The table below listed the defect formation energy and gap between filled and empty levels of 6 point defects in crystals that contain tellurium, all calculated with PBE in SIESTA.

| crystal | crystal structure | defect | defect formation energy (eV) | gap between filled and empty levels (eV) |
|---|---|---|---|---|
| MgCu2SnTe4 | I-4 | Cu vacancy (site 1 of 2), cell of 31 atoms | 0.1 | 0.00 |
| Sb4Te5Se | Cm | Te-on-Sb antisite (site 3 of 4), cell of 30 atoms | 1.0 | 0.00 |
| InBi2SbTe6 | – | Te vacancy (site 6 of 6), sheet, cell of 19 atoms | 1.1 | 0.00 |
| Ge2TeS | Cm | Ge interstitial, cell of 37 atoms | 1.6 | 0.00 |
| In2BiSbTe6 | – | In vacancy (site 2 of 2), sheet, cell of 19 atoms | 1.6 | 0.00 |
| Ge7Te4SeS2 | Cm | Te vacancy (site 4 of 4), cell of 41 atoms | 2.4 | 0.34 |

On the whole, the defect formation energy was higher where the gap between filled and empty levels was larger. In this set, the defect formation energy ranged from 0.1 eV for the Cu vacancy in MgCu2SnTe4 to 2.4 eV for the Te vacancy in Ge7Te4SeS2.

The defects carried no charge. Their energies assumed that atoms were exchanged with the pure elements.